The 9 crystals that contain selenium in the table are listed with their densities. These were obtained from calculations with PBE in VASP. The column of mean atomic mass is derived from the formula and is not a result of the calculations.

| crystal | structure | density (g/cm³) | mean atomic mass (u) |
|---|---|---|---|
| Mg5Se | P-3m1 | 2.3 | 33.42 |
| ZnBe3Se | P31m | 3.5 | 34.28 |
| Mg4Se | P-43m | 2.2 | 35.24 |
| NaScSe2 | P4/nmm | 4.0 | 56.47 |
| TiMoSe4 | Cmmm | 5.7 | 76.62 |
| CdSe4 | P6/mmm | 4.5 | 85.66 |
| MgCd2TeSe2 | P6/mmm | 6.1 | 89.11 |
| SnSe2 | rutile | 5.3 | 92.22 |
| Pb4Te3Se | P4/mmm | 7.8 | 161.32 |

Crystals with a higher mean atomic mass mostly have a higher density as well. Compare Mg4Se with Mg5Se: the mean atomic mass is 35.24 u and 33.42 u, so Mg4Se has the higher mean atomic mass. The density of Mg4Se (2.2 g/cm³) is nevertheless lower than that of Mg5Se (2.3 g/cm³). The lower density of Mg4Se comes from the room its atoms occupy (26.65 Å³ per atom, against 24.39 Å³ for Mg5Se). Its mean atomic mass is higher, but density is mean atomic mass divided by volume per atom, and here the volume ratio is the greater. The highest density belongs to Pb4Te3Se (7.8 g/cm³), the lowest density to Mg4Se (2.2 g/cm³).